Results for crystals of two elements: density, Debye temperature and mean nearest-neighbour distance

This page gives calculated density, Debye temperature and mean nearest-neighbour distance for 10 crystals of two elements. The calculations were done in MACE at the MACE-MPA-0 level.

\begin{tabular}{lrrr}
\hline
crystal & density (g/cm³) & elastic Debye temperature (K) & mean nearest-neighbour distance (Å) \\
\hline
NbW6 (C2/m) & 17.4 & 371 & 2.75 \\
PtMo3 (Cu3Au type) & 12.8 & 336 & 2.81 \\
PdRh2 (Immm) & 11.9 & 391 & 2.72 \\
Cu4Pt (Immm) & 11.6 & 311 & 2.56 \\
Ni3Cu4 (I4/mmm) & 8.9 & 392 & 2.51 \\
Fe3As (Pm-3n) & 8.3 & 380 & 2.37 \\
Ta2S5 (C2/m) & 4.1 & 199 & 2.32 \\
YAl3 (Cu3Au type) & 3.6 & 498 & 3.02 \\
Li2Se (antifluorite) & 2.8 & 388 & 2.62 \\
BaCa3 (Fm-3m) & 2.3 & 152 & 3.92 \\
\hline
\end{tabular}

In terms of Debye temperature, BaCa3 sits at the low end with 152 K and YAl3 at the high end with 498 K. We see no clear connection between the Debye temperature and the density here. The Debye temperature hardly differs between PdRh2 (391 K) and Li2Se (388 K). The density does, though: 11.9 g/cm³ for PdRh2, 2.8 g/cm³ for Li2Se.